This table gathers calculated values of the maximum atomic spin moment and formation energy for 9 crystals that contain rhodium. All of them come from PBEsol calculations run in Quantum ESPRESSO.

| crystal | structure | max. spin moment of an atom (μB) | formation energy (eV/atom) |
|---|---|---|---|
| Al4CoNiRh2 | P4/mmm | 0.2 | -0.82 |
| CoRhRu | I4mm | 1.1 | 0.11 |
| Al3CoNiRh | P3m1 | 0.3 | -0.73 |
| Fe4Rh | R-3m | 2.7 | 0.13 |
| CoRh | P-6m2 | 1.9 | 0.07 |
| VRh2Sn | I4/mmm | 1.0 | -0.44 |
| V4Fe7RhSi4 | P-43m | 0.8 | -0.54 |
| CoRh | NiAs type | 1.9 | 0.08 |
| Co2NiRh3 | R32 | 2.0 | 0.07 |

Across the table, crystals with a larger maximum atomic spin moment mostly have a higher formation energy as well, although the link is not strict. One exception is Co2NiRh3 compared with CoRhRu. Although the maximum atomic spin moment of Co2NiRh3 is larger, at 2.0 μB against 1.1 μB, its formation energy of 0.07 eV/atom is lower than the 0.11 eV/atom of CoRhRu. Among all entries, Fe4Rh shows the highest formation energy and Al4CoNiRh2 the lowest formation energy, with values of 0.13 eV/atom and -0.82 eV/atom respectively.